For 12 crystals of space group C2/m, the density and mean nearest-neighbour distance were calculated with MACE-MPA-0, using MACE 0.3.16. The results are gathered in the table below.

\begin{tabular}{lrr}
\hline
crystal & density (g/cm³) & mean nearest-neighbour distance (Å) \\
\hline
VMnAlB2 & 5.3 & 2.0291 \\
NbAl & 5.9 & 2.8282 \\
TiNbV2O8 & 4.6 & 1.9870 \\
FeCo2Ni3 & 8.7 & 2.4736 \\
Sc2Al3GaN6 & 4.6 & 2.0921 \\
NiPtRu2 & 13.8 & 2.6198 \\
Al6GaInN8 & 5.1 & 2.0235 \\
HfTi3N4 & 7.7 & 2.1248 \\
V2TeSe & 6.8 & 2.5612 \\
In2Ge2O7 & 5.5 & 1.8361 \\
ScAlIn2N4 & 6.4 & 2.1902 \\
ZrTaC2 & 10.2 & 2.2603 \\
\hline
\end{tabular}

On average, the density is 5.5 g/cm³ for the 5 crystals that contain aluminium and 8.2 g/cm³ for the rest. There is a tendency in the table for the mean nearest-neighbour distance to be larger where the density is higher.

An exception is ZrTaC2. Its density (10.2 g/cm³) is higher than that of NbAl (5.9 g/cm³), while its mean nearest-neighbour distance (2.2603 Å) is smaller than that of NbAl (2.8282 Å). The tendency does not hold for In2Ge2O7 and Sc2Al3GaN6 either. Of the two, In2Ge2O7 has the higher density, 5.5 g/cm³ against 4.6 g/cm³ for Sc2Al3GaN6, while its mean nearest-neighbour distance, 1.8361 Å, is smaller than the 2.0921 Å found for Sc2Al3GaN6. The calculations describe each crystal as if it existed, but they do not show that it can be made, and some of these crystals exist only on paper.